**Crystals that contain nickel: computed linear thermal expansion coefficient at 300 K and transverse speed of sound**

We calculate the linear thermal expansion coefficient at 300 K and transverse speed of sound of 9 crystals that contain nickel with PBEsol, using VASP 6.6.1, and collect the results in the table below.

```json
[
  {"crystal": "NiBi (NiAs type)", "linear thermal expansion at 300 K (×10⁻⁶/K)": 14, "transverse speed of sound (km/s)": 1.9},
  {"crystal": "Ni8WMo (P4/m)", "linear thermal expansion at 300 K (×10⁻⁶/K)": 9, "transverse speed of sound (km/s)": 3.1},
  {"crystal": "NiCu2Hg (P4/mmm)", "linear thermal expansion at 300 K (×10⁻⁶/K)": 15, "transverse speed of sound (km/s)": 2.2},
  {"crystal": "InNi (CsCl type)", "linear thermal expansion at 300 K (×10⁻⁶/K)": 17, "transverse speed of sound (km/s)": 2.2},
  {"crystal": "ZrNi2Sn (Heusler)", "linear thermal expansion at 300 K (×10⁻⁶/K)": 14, "transverse speed of sound (km/s)": 2.4},
  {"crystal": "Al3NiRu2 (P-3m1)", "linear thermal expansion at 300 K (×10⁻⁶/K)": 8, "transverse speed of sound (km/s)": 4.0},
  {"crystal": "Hf2Ni2GeSn (P-4m2)", "linear thermal expansion at 300 K (×10⁻⁶/K)": 8, "transverse speed of sound (km/s)": 2.9},
  {"crystal": "HfTiNi2Sn2 (P-4m2)", "linear thermal expansion at 300 K (×10⁻⁶/K)": 8, "transverse speed of sound (km/s)": 2.9},
  {"crystal": "K2NiCl4 (P4/mmm)", "linear thermal expansion at 300 K (×10⁻⁶/K)": 44, "transverse speed of sound (km/s)": 1.9}
]
```

In most cases a larger linear thermal expansion coefficient at 300 K comes with a lower transverse speed of sound. A comparison of InNi and NiBi runs against this tendency. InNi has the larger linear thermal expansion coefficient at 300 K of the two (17 ×10⁻⁶/K against 14 ×10⁻⁶/K), while its transverse speed of sound (2.2 km/s) is higher than that of NiBi (1.9 km/s).